Density, lattice parameter c, mean nearest-neighbour distance and formation energy of crystals of the NiAs type

Below are density, lattice parameter c, mean nearest-neighbour distance and formation energy of 9 crystals of the NiAs type, calculated with PET-OMAD-S using UPET.

| crystal | density (g/cm³) | c (Å) | mean nearest-neighbour distance (Å) | formation energy (eV/atom) |
|---|---|---|---|---|
| BaS | 4.39 | 7.6889 | 3.1788 | -2.014 |
| GaSn | 6.63 | 5.7132 | 2.8776 | 0.048 |
| RuSi | 7.72 | 5.9345 | 2.4088 | -0.423 |
| TiGe | 5.76 | 6.4077 | 2.5963 | -0.462 |
| ScTe | 5.84 | 6.9466 | 2.9077 | -1.236 |
| GaSi | 4.57 | 5.6137 | 2.6160 | 0.277 |
| MgS | 2.67 | 6.1581 | 2.5972 | -1.469 |
| GaP | 5.00 | 6.0913 | 2.5590 | -0.025 |
| BAs | 5.74 | 5.3178 | 2.3145 | 0.940 |

Of all entries, BAs has the highest formation energy (0.940 eV/atom) and BaS the lowest (-2.014 eV/atom). Crystals with a larger lattice parameter c mostly have a lower formation energy.

The trend does not hold for TiGe and MgS. Although the lattice parameter c of TiGe is larger (6.4077 Å versus 6.1581 Å), its formation energy is higher (-0.462 eV/atom versus -1.469 eV/atom). Split by whether they contain gallium, the crystals differ in mean formation energy: 0.100 eV/atom for those 3, -0.777 eV/atom for the others. Similar lattice parameters c (6.1581 Å for MgS, 6.0913 Å for GaP) do not bring similar formation energies here: -1.469 eV/atom against -0.025 eV/atom.